Calculated formation energy and mean nearest-neighbour distance for crystals that contain yttrium

For 6 crystals that contain yttrium, the formation energy and mean nearest-neighbour distance were calculated with PW91, using GPAW 26.7.0, and the results are collected in the following table. Unlike the other columns, the mean atomic mass is not calculated but taken from the formula.

```
crystal  structure  formation energy (eV/atom)  mean atomic mass (u)  mean nearest-neighbour distance (Å)
Y2ZnCu     Heusler                     -0.3150                 76.68                               3.0527
YAuTe2         R3m                     -0.7702                135.27                               2.8496
YTe      NiAs type                     -1.3686                108.25                               3.0970
YScAlN3       P3m1                     -1.5023                 33.81                               2.2264
YAlO3         P3m1                     -3.0653                 32.78                               1.9589
LaYF6         P2/m                     -4.1188                 42.73                               2.3053
```

Of the crystals listed, Y2ZnCu has the highest formation energy, -0.3150 eV/atom, and LaYF6 the lowest, -4.1188 eV/atom. As the formation energy increases, the mean nearest-neighbour distance mostly increases too. Compare Y2ZnCu with YTe. The formation energy is higher for Y2ZnCu (-0.3150 eV/atom, against -1.3686 eV/atom), while the mean nearest-neighbour distance of Y2ZnCu is smaller (3.0527 Å, against 3.0970 Å).